# Computed mean nearest-neighbour distance, elastic constant C12, density and Debye temperature for crystals that contain tantalum

The table below gives the mean nearest-neighbour distance, elastic constant C12, density and Debye temperature for 14 crystals that contain tantalum, all of them calculated with LDA in the unnamed plane-wave code.

\begin{tabular}{lrrrrr}
\hline
crystal & structure & mean nearest-neighbour distance (Å) & C12 (GPa) & density (g/cm³) & elastic Debye temperature (K) \\
\hline
Na2TaNbO6 & P4/mmm & 2.1170 & 76.76 & 5.755 & 647.96 \\
Rb2TaNbO6 & P4/mmm & 2.1601 & 89.57 & 7.059 & 616.13 \\
NaLiTaNbO6 & R3 & 1.9582 & 57.04 & 6.069 & 525.77 \\
Na2Li2TaNb3O12 & R3 & 1.9509 & 60.30 & 5.400 & 539.48 \\
KNaTaNbO6 & R3 & 2.0576 & 80.75 & 5.935 & 503.40 \\
Na2Li2Ta3NbO12 & R3 & 1.9629 & 56.43 & 6.743 & 515.37 \\
Cs2RbTaO8 & I-42m & 1.8484 & 27.84 & 5.488 & 201.51 \\
Ta2NbN3 & R32 & 2.1975 & 230.53 & 13.159 & 664.50 \\
NaTaNbCuO6 & R3 & 1.9653 & 169.06 & 6.914 & 444.20 \\
TaCu & WC type & 2.7325 & 205.11 & 13.969 & 268.42 \\
Rb3TaO8 & I-42m & 1.8271 & 35.23 & 5.112 & 253.65 \\
Ta2VN3 & R32 & 2.1398 & 235.58 & 12.906 & 688.41 \\
Ta2WN3 & R32 & 2.1877 & 224.94 & 15.897 & 578.72 \\
TaPt3 & Cu3Au type & 2.7771 & 248.49 & 21.002 & 273.70 \\
\hline
\end{tabular}

- Crystals with a larger mean nearest-neighbour distance tend to have a higher elastic constant C12 as well, although the trend is not strict.
- An exception is TaCu: its mean nearest-neighbour distance of 2.7325 Å is larger than that of Ta2VN3 (2.1398 Å), but its elastic constant C12 is lower, 205.11 GPa compared with 235.58 GPa.
- Of the crystals in the table, 9 contain oxygen. Their elastic constant C12 averages 72.55 GPa, against 228.93 GPa for all others.
- The calculated elastic constant C12 is lowest for Cs2RbTaO8, with 27.84 GPa, and highest for TaPt3, with 248.49 GPa.